### Calculated elastic constant C44, elastic constant C11, bulk modulus and volume per atom for crystals that contain sulfur

Below you will find 12 crystals that contain sulfur. Their elastic constant C44, elastic constant C11, bulk modulus and volume per atom were calculated with PET-MAD-S 1.6+D3(BJ), and UPET 0.3.1 was the program used.

| crystal | structure | C44 (GPa) | C11 (GPa) | bulk modulus (GPa) | volume per atom (Å³) |
|---|---|---|---|---|---|
| ZnS | zinc blende | 48.6 | 105.39 | 78 | 19.268 |
| MoS2 | R3m | 16.3 | 241.64 | 60 | 17.817 |
| KLuS2 | R-3m | 34.1 | 106.63 | 51 | 24.042 |
| KYS2 | R-3m | 32.2 | 100.96 | 48 | 25.418 |
| Ge4SeS7 | P3m1 | 11.0 | 143.88 | 48 | 20.006 |
| MoSeS | R3m | 17.9 | 189.58 | 46 | 19.161 |
| MoSeS | P-3m1 | 9.2 | 184.41 | 45 | 19.249 |
| Sb2S3 | R-3m | 23.1 | 84.15 | 41 | 24.024 |
| TiSn2Se2S4 | P-3m1 | 10.3 | 124.78 | 38 | 22.800 |
| ZrSn3S8 | P-3m1 | 10.6 | 123.38 | 38 | 22.957 |
| Ga8Se7S | P3m1 | 9.7 | 101.85 | 35 | 23.981 |
| Al2SeS | P6_3mc | 7.8 | 108.80 | 34 | 23.296 |

One trend stands out: when the bulk modulus is higher, the elastic constant C44 is in most cases higher too. Looking closely, Ge4SeS7 and Sb2S3 do not fit the pattern. The bulk modulus is 48 GPa for Ge4SeS7 and 41 GPa for Sb2S3, while the elastic constant C44 is 11.0 GPa for Ge4SeS7 and 23.1 GPa for Sb2S3, so the elastic constant C44 of Ge4SeS7 is lower.

Likewise, comparing MoS2 and KYS2 shows that the tendency does not always hold. The bulk modulus is higher for MoS2 (60 GPa) than for KYS2 (48 GPa), but the elastic constant C44 is lower for MoS2 (16.3 GPa) than for KYS2 (32.2 GPa). Of the crystals listed, 6 contain selenium. Their mean elastic constant C44 is 11.0 GPa, while the others have a mean of 27.5 GPa. A quick scan shows that the elastic constant C44 ranges from 7.8 GPa for Al2SeS up to 48.6 GPa for ZnS.